**The density and volume per atom of crystals of four elements**

We calculated the density and volume per atom for 10 crystals of four elements with PBE in VASP 6.6.1, and the results are listed below.

| crystal | structure | density (g/cm³) | volume per atom (Å³) |
|---|---|---|---|
| Mg3Zn2CdTe6 | Pm | 4.5 | 33.10 |
| Na4ZnFe3As4 | Pmm2 | 4.5 | 19.00 |
| Si3GeSn2C4 | P3m1 | 4.9 | 14.88 |
| NaLaTi2O6 | Cmmm | 4.9 | 11.88 |
| In2B2As3P | Fmm2 | 5.2 | 20.12 |
| Ag5PS4I2 | Amm2 | 5.3 | 25.03 |
| Ga2In3Sb4As | Cm | 5.4 | 32.40 |
| In4TeSeO4 | C2/m | 6.1 | 19.71 |
| SnBiSbSe4 | I-4m2 | 6.2 | 29.19 |
| TiTaNb5Ru7 | Amm2 | 10.5 | 15.82 |

The density does not follow the volume per atom in any clear way for these crystals. The density of a crystal follows from two numbers: the mean atomic mass and the volume per atom. Dividing the first (in u) by the second (in Å³) and multiplying by 1.6605 gives g/cm³.

Expect the PBE densities to be slightly too low, because the volumes usually come out slightly larger than measured.